**Table of maximum atomic spin moment, electron affinity and ionisation energy for single layers**

Below are 6 single layers. Their maximum atomic spin moment, electron affinity and ionisation energy come from calculations with HSE06 in VASP. The crystal structures were relaxed with r2SCAN+rVV10 before these calculations.

| crystal | max. spin moment of an atom (μB) | electron affinity (eV) | ionisation energy (eV) |
|---|---|---|---|
| MnPS3 | 4.501 | 4.32 | 6.3 |
| CrSBr | 3.096 | 5.13 | 7.1 |
| CrCl3 | 3.005 | 4.46 | 8.5 |
| CrClO | 2.938 | 4.35 | 7.7 |
| CoCl2 | 2.677 | 4.02 | 8.1 |
| NiH2O2 | 1.726 | 1.20 | 4.2 |

- The electron affinity is largest for CrSBr, at 5.13 eV. It is smallest for NiH2O2, at 1.20 eV.
- Crystals with a larger maximum atomic spin moment mostly have a larger electron affinity as well. This is a trend, not a strict rule.
- The trend does not hold for MnPS3 and CrCl3. MnPS3 has a maximum atomic spin moment of 4.501 μB and CrCl3 one of 3.005 μB. Still, the electron affinity of MnPS3 is smaller: 4.32 eV against 4.46 eV.
- 3 crystals in the table contain chromium. Their mean electron affinity is 4.65 eV. The other crystals have a mean electron affinity of 3.18 eV.